We calculated the maximum atomic spin moment and degree of spin polarisation near the Fermi level of 17 crystals of space group P4/mmm with SCAN in VASP 6.6.1 and give the results in the table. All structures used here come from an earlier relaxation with PBEsol. The mean atomic mass is not a calculated result. It follows directly from the formula.

```json
[
  {"crystal": "MgCrO2", "max. spin moment of an atom (μB)": 2.8, "degree of spin polarisation (%)": 60, "mean atomic mass (u)": 27.1},
  {"crystal": "Sr2Mn2O5", "max. spin moment of an atom (μB)": 3.3, "degree of spin polarisation (%)": 45, "mean atomic mass (u)": 40.6},
  {"crystal": "La2FeSiO6", "max. spin moment of an atom (μB)": 3.0, "degree of spin polarisation (%)": 55, "mean atomic mass (u)": 45.8},
  {"crystal": "Ba2MnFeO6", "max. spin moment of an atom (μB)": 3.3, "degree of spin polarisation (%)": 67, "mean atomic mass (u)": 48.1},
  {"crystal": "La2AlRuO6", "max. spin moment of an atom (μB)": 0.8, "degree of spin polarisation (%)": 85, "mean atomic mass (u)": 50.2},
  {"crystal": "SrCoAsO2", "max. spin moment of an atom (μB)": 1.9, "degree of spin polarisation (%)": 16, "mean atomic mass (u)": 50.7},
  {"crystal": "Ba2NbFeO6", "max. spin moment of an atom (μB)": 4.0, "degree of spin polarisation (%)": 47, "mean atomic mass (u)": 51.9},
  {"crystal": "Mn6GeSnC2", "max. spin moment of an atom (μB)": 2.7, "degree of spin polarisation (%)": 27, "mean atomic mass (u)": 54.5},
  {"crystal": "Sr2TaRuO6", "max. spin moment of an atom (μB)": 0.8, "degree of spin polarisation (%)": 84, "mean atomic mass (u)": 55.3},
  {"crystal": "GdV2PbO5", "max. spin moment of an atom (μB)": 6.8, "degree of spin polarisation (%)": 81, "mean atomic mass (u)": 60.7},
  {"crystal": "Ni3Pd", "max. spin moment of an atom (μB)": 0.8, "degree of spin polarisation (%)": 72, "mean atomic mass (u)": 70.6},
  {"crystal": "Co3Pd", "max. spin moment of an atom (μB)": 2.0, "degree of spin polarisation (%)": 53, "mean atomic mass (u)": 70.8},
  {"crystal": "Al2CoIr", "max. spin moment of an atom (μB)": 0.6, "degree of spin polarisation (%)": 34, "mean atomic mass (u)": 76.3},
  {"crystal": "Rh2Pb2O5", "max. spin moment of an atom (μB)": 0.9, "degree of spin polarisation (%)": 70, "mean atomic mass (u)": 77.8},
  {"crystal": "Mn2ReSnC", "max. spin moment of an atom (μB)": 2.8, "degree of spin polarisation (%)": 71, "mean atomic mass (u)": 85.4},
  {"crystal": "Fe2CoPd5", "max. spin moment of an atom (μB)": 3.4, "degree of spin polarisation (%)": 48, "mean atomic mass (u)": 87.8},
  {"crystal": "CrWSe6", "max. spin moment of an atom (μB)": 2.6, "degree of spin polarisation (%)": 13, "mean atomic mass (u)": 88.7}
]
```

The highest degree of spin polarisation near the Fermi level in the set belongs to La2AlRuO6 at 85 %, the lowest to CrWSe6 at 13 %. Sorted by maximum atomic spin moment, the crystals show no clear pattern in their degrees of spin polarisation near the Fermi level.